# Summary of effective hole mass, minimum direct gap and effective electron mass across crystals that contain yttrium

The table below gives the effective hole mass, minimum direct gap and effective electron mass of 10 crystals that contain yttrium, all calculated with PBEsol in Quantum ESPRESSO 7.5. For the geometries, I used structures that had been relaxed with PBE beforehand.

| crystal | structure | hole mass (mₑ) | minimum direct gap (eV) | electron mass (mₑ) |
|---|---|---|---|---|
| YSc3InN5 | R3m | 0.4 | 1.3 | 0.351 |
| YTl2AuCl6 | Fm-3m | 0.8 | 2.5 | 0.478 |
| YAlN2 | R-3m | 0.4 | 2.1 | 0.315 |
| YAlO3 | cubic perovskite | 0.7 | 3.4 | 0.457 |
| YGaN2 | R-3m | 0.6 | 1.6 | 0.412 |
| Y2ZrO5 | Cmcm | 1.7 | 4.4 | 0.531 |
| YScGaN3 | P3m1 | 0.6 | 1.8 | 0.362 |
| YAl2InN4 | P3m1 | 0.6 | 1.3 | 0.208 |
| YGaN2 | P-4m2 | 1.5 | 1.6 | 0.212 |
| YGaBN3 | P3m1 | 0.6 | 1.3 | 0.226 |

Y2ZrO5 has the largest effective electron mass in the table, at 0.531 mₑ, and YAl2InN4 the smallest, at 0.208 mₑ. In most cases a larger minimum direct gap goes with a larger effective electron mass, although there are exceptions. Take YAlN2 and YGaN2 (R-3m), which do not fit: the minimum direct gap of YAlN2 is larger (2.1 eV, against 1.6 eV for YGaN2 (R-3m)), whilst its effective electron mass is smaller (0.315 mₑ, against 0.412 mₑ). The 7 crystals that contain nitrogen have a mean effective electron mass of 0.298 mₑ, compared with 0.489 mₑ for the rest.